Band gaps for a set of crystals of space group I-43d that contain silicon

The following table gives calculated values for 6 crystals of space group I-43d that contain silicon: the band gaps, obtained with PBE in the unnamed plane-wave code. Unlike the other columns, the mean atomic mass comes from the formula alone and was not calculated.

| crystal | mean atomic mass (u) | band gap (eV) |
|---|---|---|
| Si3N4 | 20.04 | 4.0 |
| SiC | 20.05 | 0.6 |
| Si4Se3 | 49.89 | 0.1 |
| Zr4Si3 | 64.16 | 0.0 |
| Mo3Si4 | 57.17 | 0.0 |
| Si3P4 | 29.74 | 0.0 |

On the whole, the band gap and the mean atomic mass move in opposite directions: where the band gap is larger, the mean atomic mass is mostly lower. The trend does not hold for Si4Se3 and Si3P4. Although Si4Se3 has the larger band gap, 0.1 eV compared with 0.0 eV, its mean atomic mass of 49.89 u is higher than that of Si3P4, 29.74 u. PBE usually underestimates band gaps compared with measurement.